Comparing formation energy and band gap across crystals of space group Pm

For 7 crystals of space group Pm, the formation energy and band gap were calculated with r2SCAN+rVV10. The calculations were done in VASP 6.6.1. The table shows the results.

| crystal | formation energy (eV/atom) | band gap (eV) |
|---|---|---|
| WMo3Te7Se | -0.2755 | 0.000 |
| Ge2BiSb3Se8 | -0.0821 | 0.000 |
| Ge4Te3S | -0.0652 | 0.185 |
| Ge3PbTe4 | -0.1229 | 0.283 |
| Ge3PbSe4 | -0.3035 | 0.926 |
| SnSeS | -0.5001 | 1.035 |
| Ge3PbS4 | -0.4064 | 1.074 |

In the series Ge3PbS4 1.074 eV, Ge3PbSe4 0.926 eV, Ge3PbTe4 0.283 eV, one element is replaced by the next one down its group. Each step decreases the band gap. Crystals with a higher formation energy tend to have a smaller band gap. This is a general trend and not a strict rule. One exception can be seen when Ge4Te3S is compared with WMo3Te7Se. Ge4Te3S has the higher formation energy, -0.0652 eV/atom against -0.2755 eV/atom. But its band gap is larger, 0.185 eV against 0.000 eV. Of the crystals in the table, 3 contain tellurium. Their mean band gap is 0.156 eV. The mean band gap of all others is 0.759 eV.